## Nitrogen-doped crystals: calculated substitution energy and distance to the site's neighbours

Calculated values of substitution energy and distance to the site's neighbours are given below for 9 nitrogen-doped crystals. All were obtained with PBE in VASP.

| crystal | crystal structure | defect | substitution energy (eV) | mean distance to neighbours (Å) |
|---|---|---|---|---|
| SnSiO4 | P2_1 | N-doped, cell of 24 atoms | 4.82 | 1.782 |
| SiC | R3m | N-doped, cell of 40 atoms | 0.04 | 1.930 |
| HfSi4C5 | I-4 | N-doped, cell of 40 atoms | -0.44 | 1.947 |
| YScTa2O8 | P2 | N-doped, cell of 24 atoms | 5.30 | 1.977 |
| TaSiC2 | P6_3mc | N-doped, cell of 32 atoms | -0.78 | 2.011 |
| MgSeO | R3 | N-doped, cell of 24 atoms | 3.79 | 2.042 |
| Mg3ZnO4 | P2_1/m | N-doped, cell of 32 atoms | 5.03 | 2.140 |
| NbWMoC3 | P3m1 | N-doped, cell of 24 atoms | -1.70 | 2.229 |
| SiGe2Sn3 | P3m1 | N-doped, cell of 24 atoms | 1.46 | 2.275 |

The distance to the site's neighbours and the substitution energy do not appear to be related in any clear way here. The defects are neutral, and their energies are given for atoms exchanged with the pure elements.